The table below lists 11 silicon-doped crystals with their change in volume per atom and substitution energy. All values were calculated with MACE-MPA-0 in MACE.

<table>
<tr><th>crystal</th><th>crystal structure</th><th>defect</th><th>change in volume (%)</th><th>substitution energy (eV)</th></tr>
<tr><td>GaMo2C</td><td>P6_3/mmc</td><td>Si-doped, cell of 32 atoms</td><td>-1.24</td><td>0.02</td></tr>
<tr><td>YSb</td><td>rock salt</td><td>Si-doped, cell of 32 atoms</td><td>-1.01</td><td>1.37</td></tr>
<tr><td>Mg2As2O7</td><td>C2/m</td><td>Si-doped, cell of 33 atoms</td><td>-1.89</td><td>-3.67</td></tr>
<tr><td>ZrAs</td><td>P6_3/mmc</td><td>Si-doped, cell of 32 atoms</td><td>-0.05</td><td>0.69</td></tr>
<tr><td>HfO2</td><td>P4_2/nmc</td><td>Si-doped, cell of 24 atoms</td><td>-3.07</td><td>3.13</td></tr>
<tr><td>Ga3AlAs4</td><td>P3m1</td><td>Si-doped, cell of 32 atoms</td><td>-1.09</td><td>1.04</td></tr>
<tr><td>GaAlN2</td><td>P3m1</td><td>Si-doped, cell of 48 atoms</td><td>-0.38</td><td>0.98</td></tr>
<tr><td>AlInP2</td><td>P-4m2</td><td>Si-doped, cell of 32 atoms</td><td>-0.38</td><td>1.27</td></tr>
<tr><td>ScBS3</td><td>I-4m2</td><td>Si-doped, cell of 25 atoms</td><td>2.77</td><td>-1.41</td></tr>
<tr><td>AlIn5As4P2</td><td>Pm</td><td>Si-doped, cell of 24 atoms</td><td>-0.23</td><td>1.28</td></tr>
<tr><td>GaIn3As2P2</td><td>P-4m2</td><td>Si-doped, cell of 32 atoms</td><td>-0.57</td><td>1.11</td></tr>
</table>

Among these crystals, Si-doped ScBS3 has the largest change in volume per atom (2.77 %) and Si-doped HfO2 the smallest (-3.07 %). Knowing the change in volume per atom of one of these crystals tells you little about its substitution energy.

These are neutral defects. Atoms removed or added are exchanged with the pure elements, and the energies refer to that.